Using FLEUR with LDA (VWN), I calculated the densities of states near the Fermi level of 7 crystals that contain selenium, and these are the values. The crystal structures had been relaxed with rev-vdW-DF2 before these calculations. I list the mean atomic mass for reference. It comes from the formula, not from the calculations.

| crystal | structure | mean atomic mass (u) | DOS within 0.2 eV of the Fermi level (states/eV per atom) |
|---|---|---|---|
| NbReSe2S2 | P-6m2 | 84 | 0.7 |
| WSnSe2S2 | P2/m | 87 | 0.4 |
| ReSeS | P-3m1 | 99 | 0.6 |
| In4Se3 | R-3m | 99 | 0.4 |
| ReMoSe4 | P-6m2 | 100 | 0.6 |
| SnPbSe3 | R3m | 113 | 0.3 |
| CdPbSe2 | P4mm | 119 | 0.2 |

At the top of the range in density of states near the Fermi level is NbReSe2S2 with 0.7 states/eV per atom, at the bottom CdPbSe2 with 0.2 states/eV per atom. Broadly, the density of states near the Fermi level falls as the mean atomic mass rises across the table, though not in every case. An exception to this tendency: ReMoSe4 has a mean atomic mass of 100 u, above the 87 u of WSnSe2S2, but its density of states near the Fermi level (0.6 states/eV per atom) is higher than that of WSnSe2S2 (0.4 states/eV per atom). The 3 crystals that contain rhenium have a mean density of states near the Fermi level of 0.6 states/eV per atom, the others one of 0.3 states/eV per atom.